The table lists the band gap and volume per atom of 14 crystals that contain tin, calculated with HSE06 in the unnamed code. Whether all of these crystals can be made was not settled by the calculations, and some are known only on paper.

```
crystal,structure,band gap (eV),volume per atom (Å³)
Zr2TiSnO8,Pmma,3.63,12.0
Zr3SnO8,I-42m,5.61,11.3
SnO2,P4_2/nmc,2.75,11.4
Si6GeSn5N16,P1,3.19,12.9
Zn2Sn2SbP3,C2,1.06,24.8
PdSn2,fluorite,0.00,22.5
ZrSn3O8,I-42m,3.57,11.4
InAu2Sn,P-6m2,0.00,22.5
Li6SiSn2F18,P3,8.21,11.2
BaSn5,P6/mmm,0.00,30.1
SnPb,I-4m2,0.00,29.6
Sr2TiSnO6,I4/m,4.79,12.5
SnTe,rock salt,0.23,32.1
SiSn3,I-42d,0.00,24.4
```

On the whole, the band gap fell as the volume per atom rose, though not in every case. This did not hold for SnTe and PdSn2. SnTe had a larger volume per atom (32.1 Å³, against 22.5 Å³ for PdSn2), and yet its band gap was larger: 0.23 eV against 0.00 eV. At the top of the range in volume per atom stood SnTe with 32.1 Å³, and at the bottom Li6SiSn2F18 with 11.2 Å³. Averaged over the 5 crystals that contain oxygen, the volume per atom was 11.7 Å³, compared with 23.3 Å³ for the others.